### Crystals of three elements: computed mean nearest-neighbour distances

Below are 10 crystals of three elements with their mean nearest-neighbour distances. The values were calculated with r2SCAN, using VASP 6.6.1. For completeness: the mean atomic mass is derived from the formula alone.

| crystal | mean nearest-neighbour distance (Å) | mean atomic mass (u) |
|---|---|---|
| BiSbTe3 (Immm) | 3.0892 | 142.71 |
| Cd3HgTe4 (P-43m) | 2.8403 | 131.03 |
| LiPt3B (P6/mmm) | 2.2583 | 120.60 |
| KIn6Ag4 (P-6m2) | 2.9472 | 105.41 |
| InAgSe2 (P-4m2) | 2.6254 | 95.16 |
| GaIn3As4 (Pm-3m) | 2.8044 | 89.23 |
| AlCuAg2 (P2/m) | 2.6253 | 76.57 |
| TaV2N3 (I4/mmm) | 2.0247 | 54.14 |
| Li2CdSi (P-6m2) | 2.4598 | 38.59 |
| Na2LiF4 (spinel) | 1.9892 | 18.42 |

In most cases, the crystal with the larger mean nearest-neighbour distance also has the higher mean atomic mass. Compare GaIn3As4 with LiPt3B: mean nearest-neighbour distance 2.8044 Å against 2.2583 Å, mean atomic mass 89.23 u against 120.60 u. The mean nearest-neighbour distance of GaIn3As4 is larger, and still its mean atomic mass is lower. The mean nearest-neighbour distance is largest for BiSbTe3 (3.0892 Å) and smallest for Na2LiF4 (1.9892 Å).